For 10 crystals of space group Fm-3m we have calculated the density and mean nearest-neighbour distance with CHGNet 0.3.0, using the chgnet package, and the results are collected in the following table.

```
crystal     density (g/cm³)  mean nearest-neighbour distance (Å)
Cs2AgSbCl6              3.7                                 2.91
MnFePd6                10.4                                 2.76
Ba2ZrHfO6               7.0                                 2.28
Ca6SnO8                 3.6                                 2.28
Ba2ScNbO6               5.8                                 2.23
K2GaAgF6                3.8                                 2.20
SrIrPb2O6               8.3                                 2.19
Sr2AlBiO6               6.4                                 2.12
MgGe2TeO6               5.5                                 2.09
ThB12                   5.5                                 1.83
```

The largest mean nearest-neighbour distance in the table belongs to Cs2AgSbCl6 (2.91 Å), the smallest to ThB12 (1.83 Å). Between the density and the mean nearest-neighbour distance no clear relation can be seen in this table.